**Screening results: distance to the site's neighbours and change in volume per atom for point defects in crystals that contain indium**

We ran PET-OMat-S calculations in UPET for 7 point defects in crystals that contain indium. The table gives the resulting distance to the site's neighbours and change in volume per atom for each of them.

| crystal | crystal structure | defect | mean distance to neighbours (Å) | change in volume (%) |
|---|---|---|---|---|
| InAg2BSe4 | I-4 | Ga-doped, cell of 32 atoms | 2.491 | -1.61 |
| InN | wurtzite | 6.25% Mn | 2.002 | -1.50 |
| GaIn2P3 | P3m1 | Ge-doped, +0.5% biaxial strain in the (0001) plane, cell of 24 atoms | 2.396 | -0.97 |
| In6As3P2N | P3m1 | 11.1% Ge | 2.632 | 0.01 |
| In4As3P | R3m | Se-doped, cell of 32 atoms | 2.784 | 0.67 |
| GaInCu2Se4 | I-4 | Ge-doped, cell of 32 atoms | 2.574 | 0.89 |
| InP | zinc blende | Sr-doped, cell of 32 atoms | 2.874 | 2.62 |

The change in volume per atom and the distance to the site's neighbours follow each other fairly well. A larger change in volume per atom usually means a larger distance to the site's neighbours. Not every crystal fits, though. InN with 6.25% Mn has a change in volume per atom of -1.50 % against -1.61 % for Ga-doped InAg2BSe4, but its distance to the site's neighbours, at 2.002 Å, is smaller than the 2.491 Å of Ga-doped InAg2BSe4. The largest change in volume per atom belongs to Sr-doped InP and the smallest change in volume per atom to Ga-doped InAg2BSe4, with 2.62 % and -1.61 % respectively. For the 4 entries that contain phosphorus, the mean change in volume per atom comes to 0.58 %, while the remaining crystals average -0.74 %.